For 11 crystals of three elements, this entry gives band gaps as obtained from HSE06 calculations in the unnamed code. The geometries used here come from an earlier relaxation with PBE. Unlike the other columns, the mean atomic mass requires no calculation beyond the formula.

```
crystal	structure	mean atomic mass (u)	band gap (eV)
Tl3AsSe3	R3m	132.1	1.49
VWSe4	Cmmm	91.8	0.00
LaClO	P4/nmm	63.5	5.73
LaCuO2	R-3m	58.6	3.91
ZnCd3O4	C2/m	58.3	1.02
Zn3CdO4	Pm	46.6	1.87
LaScO3	I4/mcm	46.4	4.71
CrCuS2	P-3m1	44.9	1.20
NbAlO4	C2/m	30.6	5.08
CuSO4	F-43m	26.6	0.00
Si5GeC4	I-4	26.1	1.61
```

LaCuO2 and ZnCd3O4 have nearly the same mean atomic mass, 58.6 u and 58.3 u, but clearly different band gaps, 3.91 eV and 1.02 eV. Sorting the table by mean atomic mass does not bring the band gaps into any clear order. Averaged over the 3 crystals that contain lanthanum, the band gap is 4.78 eV, against 1.53 eV for the rest.